Computed band gaps for crystals of space group C2/m that contain selenium

Calculated with rev-vdW-DF2 in VASP 6.6.1, the band gaps of 6 crystals of space group C2/m that contain selenium are collected in the table below. Before these calculations, all structures were relaxed with PBE+D3(BJ). From the formula alone follows the mean atomic mass, which is therefore not a calculated quantity.

| crystal | band gap (eV) | mean atomic mass (u) |
|---|---|---|
| Hf3Te2Se2S2 | 0.00 | 113 |
| Sb4Te3Se3 | 0.00 | 111 |
| NbSe2Br2 | 0.61 | 82 |
| NbWSeS3 | 0.00 | 75 |
| MoSeS | 0.71 | 69 |
| Mo2SeS3 | 0.67 | 61 |

Where the mean atomic mass is higher, the band gap is usually smaller. With a mean atomic mass of 82 u, NbSe2Br2 exceeds NbWSeS3 (75 u) in this respect, yet the band gap of NbSe2Br2, 0.61 eV, is larger than that of NbWSeS3, 0.00 eV.